Density and volume per atom for a set of crystals that contain gallium

Listed here are the density and volume per atom of 16 crystals that contain gallium, as obtained from PET-MAD-S 1.6 calculations run in UPET. It should be remembered that not all of these crystals need be makeable. The calculations do not decide this, and some exist only on paper.

<table>
<tr><th>crystal</th><th>structure</th><th>density (g/cm³)</th><th>volume per atom (Å³)</th></tr>
<tr><td>GaInTeS2</td><td>Imm2</td><td>4.34</td><td>28.77</td></tr>
<tr><td>AlGa3Sb3As</td><td>Amm2</td><td>5.09</td><td>27.57</td></tr>
<tr><td>Al4GaSb3As2</td><td>Cm</td><td>4.31</td><td>26.66</td></tr>
<tr><td>AlGaBSb3</td><td>P3m1</td><td>5.16</td><td>25.38</td></tr>
<tr><td>AlGaIn2As3P</td><td>P3m1</td><td>4.84</td><td>24.95</td></tr>
<tr><td>AlGaIn2P4</td><td>Pm</td><td>4.08</td><td>22.91</td></tr>
<tr><td>ZnGa2S4</td><td>I-4</td><td>3.77</td><td>20.96</td></tr>
<tr><td>Al4Ga2As5N</td><td>P3m1</td><td>4.23</td><td>20.82</td></tr>
<tr><td>LaGa3Cu</td><td>I-4m2</td><td>7.24</td><td>18.88</td></tr>
<tr><td>ScGaAsN</td><td>P3m1</td><td>4.65</td><td>18.17</td></tr>
<tr><td>Ga2AsN</td><td>C2/m</td><td>5.65</td><td>16.79</td></tr>
<tr><td>ZnGa</td><td>P4/mmm</td><td>6.75</td><td>16.63</td></tr>
<tr><td>GaBP2</td><td>Pmc2_1</td><td>3.80</td><td>15.56</td></tr>
<tr><td>Al7GaP4N4</td><td>P1</td><td>3.07</td><td>14.82</td></tr>
<tr><td>YGa2BN4</td><td>P3m1</td><td>5.24</td><td>11.69</td></tr>
<tr><td>ZnGaNO</td><td>Pmc2_1</td><td>5.88</td><td>11.65</td></tr>
</table>

We see no clear connection between the volume per atom and the density of these crystals. We compute the density as the mean atomic mass divided by the volume per atom. The units are u for the mass and Å³ for the volume, and the factor 1.6605 turns the result into g/cm³. Of the crystals in the table, LaGa3Cu has the highest density (7.24 g/cm³) and Al7GaP4N4 the lowest (3.07 g/cm³). If we separate the 4 crystals that contain phosphorus from the rest, their mean density is 3.95 g/cm³, against 5.19 g/cm³ for the rest.